Included here are 7 films that contain tantalum, each with its work function and density of states near the Fermi level. The calculations were carried out in VASP at the r2SCAN level. Before these calculations, all geometries had been optimised using LDA.

| crystal | crystal structure | film | work function (eV) | DOS within 0.2 eV of the Fermi level (states/eV per atom) |
|---|---|---|---|---|
| TaNbN2(11-20) | P-6m2 | 8.8 Å | 4.4 | 0.492 |
| TiTaW2(010) | Cmm2 | 6.8 Å | 4.9 | 1.169 |
| TaNb2CN2(001) | Immm | 14.0 Å | 3.3 | 0.433 |
| Ta5VC6(100) | C2/m | 13.2 Å | 3.5 | 0.289 |
| TiTaAl4(100) | P2/m | 12.1 Å | 4.2 | 0.408 |
| TaN(11-20) | WC type | 5.8 Å | 4.5 | 0.541 |
| Ta3W2N5(11-20) | – | 7 Å, W at the surface | 4.9 | 0.464 |

There is a broad tendency for a larger work function to go with a higher density of states near the Fermi level. Ta3W2N5(11-20) and TaN(11-20) go against this tendency. The work function of Ta3W2N5(11-20) is larger (4.9 eV compared with 4.5 eV), but its density of states near the Fermi level, at 0.464 states/eV per atom, is lower than the 0.541 states/eV per atom of TaN(11-20). The values of density of states near the Fermi level span from 0.289 states/eV per atom (Ta5VC6(100)) up to 1.169 states/eV per atom (TiTaW2(010)).